## Films with (100) faces: surface energy, band gap, ionisation energy and mean nearest-neighbour distance

We calculated the surface energy, band gap, ionisation energy and mean nearest-neighbour distance of 12 films with (100) faces with r2SCAN, using VASP. The results are collected in the table.

\begin{tabular}{lrrrrrr}
\hline
crystal & crystal structure & film & surface energy (J/m²) & band gap (eV) & ionisation energy (eV) & mean nearest-neighbour distance (Å) \\
\hline
HfSiO4(100) & P-42\_1m & 4.5 Å & 0.4 & 5.623 & 8.512 & 1.6820 \\
MgCd2S3(100) & Pmn2\_1 & 8.2 Å & 0.5 & 2.625 & 6.448 & 2.4408 \\
HfO2(100) & P4\_2/nmc & 3.6 Å & 1.1 & 4.462 & 6.426 & 1.9771 \\
Cd3Se2S(100) & Imm2 & 4.3 Å & 0.3 & 2.354 & 6.066 & 2.5115 \\
Ga5As4P(100) & Imm2 & 4.0 Å & 0.6 & 1.965 & 5.534 & 2.3545 \\
In3As2P(100) & Imm2 & 8.5 Å & 0.6 & 1.307 & 5.246 & 2.5657 \\
Al2B3As5(100) & C2 & 4.1 Å & 1.2 & 0.478 & 4.734 & 2.0862 \\
ZrSe2(100) & Pca2\_1 & 10.0 Å & 0.8 & 1.110 & 4.351 & 2.5907 \\
Na2TeO3(100) & Pma2 & 21.2 Å & 0.4 & 2.898 & 4.202 & 2.0274 \\
CuBiSeO(100) & P4/nmm & 3.9 Å & 0.4 & 0.589 & 3.894 & 2.2241 \\
YScInN3(100) & C2/m & 9.8 Å & 2.4 & 1.094 & 3.273 & 2.1593 \\
Sr4MgZnN4(100) & Cmmm & 5.4 Å & 0.5 & 0.509 & 3.000 & 2.1604 \\
\hline
\end{tabular}

The highest ionisation energy in the table was found for HfSiO4(100), at 8.512 eV. The lowest ionisation energy was that of Sr4MgZnN4(100), at 3.000 eV. There was a general trend in the table for the ionisation energy to be higher when the band gap was larger. Comparing Na2TeO3(100) with Ga5As4P(100) gave an exception. Na2TeO3(100) had a larger band gap, 2.898 eV against 1.965 eV, and still an ionisation energy that was lower, 4.202 eV against 5.534 eV.